For 9 crystals of space group Pmm2, densities were calculated with the unnamed code at the r2SCAN+rVV10 level, and the results are collected below. The mean atomic mass is not a calculated result but follows from the formula.

| crystal | density (g/cm³) | mean atomic mass (u) |
|---|---|---|
| ZrTiN2Cl2 | 3.632 | 40 |
| Ti2BrN2Cl | 3.801 | 40 |
| ZrSnN2Cl2 | 4.396 | 51 |
| TiTaMo2S8 | 5.001 | 56 |
| TiTaMo2O8 | 6.613 | 46 |
| Nb2WMoSe6S2 | 6.678 | 84 |
| TiTaMo2Se8 | 6.810 | 88 |
| TiTaMo2Te8 | 7.571 | 120 |
| Zn3Ni3Ge2 | 8.577 | 65 |

In general, the density is higher where the mean atomic mass is higher, with some exceptions. Against this trend, TiTaMo2Se8 has a higher mean atomic mass than Zn3Ni3Ge2 (88 u and 65 u), but its density of 6.810 g/cm³ is lower than the 8.577 g/cm³ of Zn3Ni3Ge2. Since density is mean atomic mass divided by volume per atom, the larger volume per atom of TiTaMo2Se8 (21.4 Å³ against 12.5 Å³ for Zn3Ni3Ge2) makes it the less dense of the two, despite its heavier atoms. No steady trend in density appears down the group in TiTaMo2O8 6.613 g/cm³, TiTaMo2S8 5.001 g/cm³, TiTaMo2Se8 6.810 g/cm³, TiTaMo2Te8 7.571 g/cm³. On average, the density comes to 3.943 g/cm³ for the 3 crystals that contain chlorine, against 6.875 g/cm³ for the rest. The highest density in the table belongs to Zn3Ni3Ge2, at 8.577 g/cm³, and the lowest to ZrTiN2Cl2, at 3.632 g/cm³.